So far, 12 silicon vacancies have been calculated with PBE in the unnamed plane-wave code, and their outward shift of the neighbours and defect formation energy are listed in the table.

| crystal | crystal structure | defect | mean outward shift of neighbours (Å) | defect formation energy (eV) |
|---|---|---|---|---|
| Si5GeC4 | Imm2 | Si vacancy (next to 2 C), cell of 29 atoms | 0.187 | 0.8 |
| CoNi4Si10 | Immm | Si vacancy (next to 1 Co and 3 Ni), cell of 29 atoms | 0.053 | 1.3 |
| ZrTi3Si4 | Cmc2_1 | Si vacancy (site 2 of 3), cell of 31 atoms | -0.001 | 2.7 |
| NiPtIr2Si4 | Pm | Si vacancy (site 4 of 4), cell of 31 atoms | -0.004 | 3.0 |
| Co2PtSi6 | Immm | Si vacancy (9-fold site), cell of 35 atoms | -0.011 | 1.5 |
| Pt3IrSi4 | Pm | Si vacancy (site 4 of 4), cell of 31 atoms | -0.015 | 1.7 |
| Zr2HfTiSi4 | Pm | Si vacancy (site 1 of 4), cell of 31 atoms | -0.016 | 2.6 |
| MoSi2 | P6_222 | Si vacancy, cell of 26 atoms | -0.046 | 1.7 |
| Si | Cmcm | Si vacancy (site 1 of 3), cell of 35 atoms | -0.152 | 3.5 |
| Si3Ge2 | Imm2 | Si vacancy (site 1 of 6), cell of 29 atoms | -0.168 | 3.5 |
| Si7Ge6Sn | R3m | Si vacancy (site 7 of 7), cell of 41 atoms | -0.252 | 2.4 |
| Si2GeSnC2 | P3m1 | Si vacancy (next to 4 Ge), cell of 35 atoms | -0.399 | -1.0 |

Ranked by outward shift of the neighbours, the Si vacancy in Si5GeC4 stands at the top with 0.187 Å and the Si vacancy in Si2GeSnC2 at the bottom with -0.399 Å. In this table, defect formation energy and outward shift of the neighbours show no clear relation to each other. The 4 crystals that contain germanium have a mean outward shift of the neighbours of -0.158 Å, and the others one of -0.024 Å. All defects considered here are neutral. Their energies refer to atoms exchanged with the pure elements.